Crystals that contain tantalum: calculated minimum direct gap, maximum zone-centre phonon frequency without LO shift, density and elastic constant C12

Calculations were carried out with VASP at the PBE level for 13 crystals that contain tantalum. The minimum direct gap, maximum zone-centre phonon frequency without LO shift, density and elastic constant C12 obtained are listed below.

| crystal | minimum direct gap (eV) | max. phonon at Γ, no LO shift (cm⁻¹) | density (g/cm³) | C12 (GPa) |
|---|---|---|---|---|
| TaFeSb (half-Heusler) | 1.484 | 266.5 | 11.3 | 100.4 |
| TaMnAlCo (F-43m) | 0.153 | 325.0 | 10.2 | 129.7 |
| ScTaO4 (I-4m2) | 2.993 | 660.3 | 5.9 | 97.1 |
| Ba2TaAlO6 (P4/mmm) | 1.364 | 666.1 | 7.2 | 100.4 |
| Ba2TaGaO6 (P4/mmm) | 1.792 | 680.3 | 7.6 | 95.0 |
| TaAlPb2O6 (P4/mmm) | 1.561 | 702.2 | 9.5 | 105.9 |
| TaCd2BiO6 (R-3) | 1.996 | 712.1 | 8.3 | 120.9 |
| RbNaTa2O6 (P4/mmm) | 2.296 | 831.0 | 7.2 | 81.8 |
| LaTaGe2O8 (I-4m2) | 2.995 | 835.2 | 6.2 | 52.4 |
| Li2TaAsO6 (R-3) | 3.053 | 839.2 | 6.1 | 54.5 |
| KNaTa2O6 (P4/mmm) | 2.337 | 847.1 | 6.7 | 75.8 |
| NaLiTa2O6 (P4/mmm) | 2.406 | 890.9 | 6.5 | 72.3 |
| Li2TaNbO6 (P4mm) | 2.659 | 925.5 | 5.0 | 46.5 |

A higher density is, in most cases, accompanied by a higher elastic constant C12. A departure from this tendency is seen for KNaTa2O6 and ScTaO4. Although the density of KNaTa2O6 (6.7 g/cm³) is higher than that of ScTaO4 (5.9 g/cm³), its elastic constant C12 is lower, at 75.8 GPa against 97.1 GPa. Averaged over the 3 crystals that contain lithium, the elastic constant C12 is 57.8 GPa. For the remaining crystals, the average is 95.9 GPa.